### Results for tin vacancies: maximum shift of a host atom and outward shift of the neighbours

I used GPAW with PBEsol to calculate the maximum shift of a host atom and outward shift of the neighbours for 9 tin vacancies. The table gives the values I obtained.

\begin{tabular}{lrrrr}
\hline
crystal & crystal structure & defect & max. shift of a host atom (Å) & mean outward shift of neighbours (Å) \\
\hline
Si2GeSnC2 & I-4m2 & Sn vacancy, cell of 29 atoms & 0.15 & 0.14 \\
ZnSnAsP & P3m1 & Sn vacancy, cell of 35 atoms & 0.40 & -0.29 \\
Si3Sn & P-3m1 & Sn vacancy, cell of 31 atoms & 2.53 & -0.76 \\
Ge5Sn3 & P3m1 & Sn vacancy (site 2 of 3), cell of 31 atoms & 0.52 & -0.51 \\
SnSiO4 & Cmmm & Sn vacancy, cell of 23 atoms & 0.36 & 0.11 \\
SnPbSeS & R3m & Sn vacancy, cell of 27 atoms & 0.17 & 0.10 \\
SnSeS & C2 & Sn vacancy (next to 2 S and 4 Se), cell of 23 atoms & 1.46 & -0.05 \\
Sn3Se2S & P-3m1 & Sn vacancy (next to 6 Se), cell of 23 atoms & 0.10 & 0.02 \\
SiGe2Sn & Cm & Sn vacancy (site 2 of 3), cell of 35 atoms & 2.05 & -0.69 \\
\hline
\end{tabular}

In general I found that a larger outward shift of the neighbours goes together with a smaller maximum shift of a host atom, but not in every case. I noticed at least one case that does not fit. With 0.11 Å, the outward shift of the neighbours of the Sn vacancy in SnSiO4 is larger than the 0.02 Å of the Sn vacancy in Sn3Se2S, but the maximum shift of a host atom of the Sn vacancy in SnSiO4 is larger, at 0.36 Å against 0.10 Å. Of all the crystals in the table, the Sn vacancy in Si2GeSnC2 has the largest outward shift of the neighbours (0.14 Å) and the Sn vacancy in Si3Sn the smallest (-0.76 Å).